### Computed net spin moment per atom and density of crystals that contain gadolinium

This table gives the net spin moment per atom and density of 12 crystals that contain gadolinium. The values come from LDA calculations run in VASP 6.6.1. No calculation was needed for the mean atomic mass. The formula determines it.

```
crystal,structure,net moment per atom (μB),mean atomic mass (u),density (g/cm³)
NaGdS2,R-3m,1.8,61,4.679
GdAlO3,P3m1,1.4,46,6.611
BaGd,CsCl type,3.7,147,6.333
Gd2SO2,P-3m1,2.8,76,7.735
LaGdB8C4,I4/mmm,0.5,31,5.694
La3GdO6,P3m1,0.7,67,7.399
GdSb,rock salt,3.5,140,8.087
GdRu2,cubic Laves,2.3,120,11.714
GdAg,CsCl type,3.6,133,9.713
Gd2O3,P-3m1,2.8,72,8.929
GdZn,CsCl type,3.7,111,8.680
GdSc,CsCl type,3.5,101,6.593
```

The mean atomic mass mostly rises with the net spin moment per atom. Crystals with a larger net spin moment per atom usually show a higher mean atomic mass. GdZn and GdSb form an exception. The net spin moment per atom of GdZn is 3.7 μB, against 3.5 μB for GdSb. The mean atomic mass of GdZn is 111 u, which is lower than the 140 u of GdSb.